Substitution energy, change in volume per atom and gap between filled and empty levels for a set of sulfur-doped crystals that contain selenium

For 9 sulfur-doped crystals that contain selenium, the table gives the substitution energy, change in volume per atom and gap between filled and empty levels. The calculations used LDA as implemented in CP2K.

```json
[
  {"crystal": "AlSe", "crystal structure": "P-6m2", "defect": "S-doped, cell of 32 atoms", "substitution energy (eV)": -0.517, "change in volume (%)": -0.8, "gap between filled and empty levels (eV)": 1.08},
  {"crystal": "Sc2Ge3Te3Se3", "crystal structure": "C2/m", "defect": "S-doped, cell of 33 atoms", "substitution energy (eV)": -0.231, "change in volume (%)": -0.7, "gap between filled and empty levels (eV)": 0.00},
  {"crystal": "Cd3TeSe2", "crystal structure": "P3m1", "defect": "S-doped, cell of 54 atoms", "substitution energy (eV)": -0.185, "change in volume (%)": -0.4, "gap between filled and empty levels (eV)": 0.00},
  {"crystal": "HgSe", "crystal structure": "zinc blende", "defect": "S-doped, cell of 54 atoms", "substitution energy (eV)": -0.124, "change in volume (%)": -0.5, "gap between filled and empty levels (eV)": 0.00},
  {"crystal": "Sb2Te2Se", "crystal structure": "R-3m", "defect": "S-doped, cell of 65 atoms", "substitution energy (eV)": -0.115, "change in volume (%)": -0.2, "gap between filled and empty levels (eV)": 0.19},
  {"crystal": "Ge2SnTe2Se", "crystal structure": "P3m1", "defect": "S-doped, cell of 24 atoms", "substitution energy (eV)": -0.098, "change in volume (%)": -0.9, "gap between filled and empty levels (eV)": 0.24},
  {"crystal": "BiSbTeSe2", "crystal structure": "Cm", "defect": "S-doped, cell of 30 atoms", "substitution energy (eV)": -0.039, "change in volume (%)": -0.6, "gap between filled and empty levels (eV)": 0.19},
  {"crystal": "Sb4Te5Se", "crystal structure": "R3m", "defect": "S-doped, cell of 40 atoms", "substitution energy (eV)": -0.015, "change in volume (%)": -0.4, "gap between filled and empty levels (eV)": 0.09},
  {"crystal": "BiSeI", "crystal structure": "Pnma", "defect": "S-doped, cell of 24 atoms", "substitution energy (eV)": 2.077, "change in volume (%)": -1.4, "gap between filled and empty levels (eV)": 0.00}
]
```

Across the table, the change in volume per atom does not predict the gap between filled and empty levels in any clear way. Crystals that contain antimony (3 of them) have a mean change in volume per atom of -0.4 %, compared with -0.8 % for the others.